## Transverse speed of sound, density and mean nearest-neighbour distance for a set of crystals that contain nickel

Below are 6 crystals that contain nickel with their transverse speed of sound, density and mean nearest-neighbour distance. I computed every value in VASP at the PW91 level.

\begin{tabular}{lrrrr}
\hline
crystal & structure & transverse speed of sound (km/s) & density (g/cm³) & mean nearest-neighbour distance (Å) \\
\hline
Ni3Ge & Cu3Au type & 3.032 & 8.987 & 2.53 \\
FeNi3 & Cu3Au type & 3.299 & 8.665 & 2.50 \\
Ni3Si & Cu3Au type & 3.589 & 7.838 & 2.48 \\
TiNiSn & half-Heusler & 3.059 & 7.093 & 2.58 \\
TiNiGe & half-Heusler & 3.529 & 6.527 & 2.46 \\
AlNi & CsCl type & 3.468 & 5.883 & 2.50 \\
\hline
\end{tabular}

Most crystals with a higher transverse speed of sound come out with a smaller mean nearest-neighbour distance. Compare Ni3Si with TiNiGe. With 3.589 km/s against 3.529 km/s, Ni3Si has a higher transverse speed of sound, yet its mean nearest-neighbour distance of 2.48 Å is larger than the 2.46 Å of TiNiGe.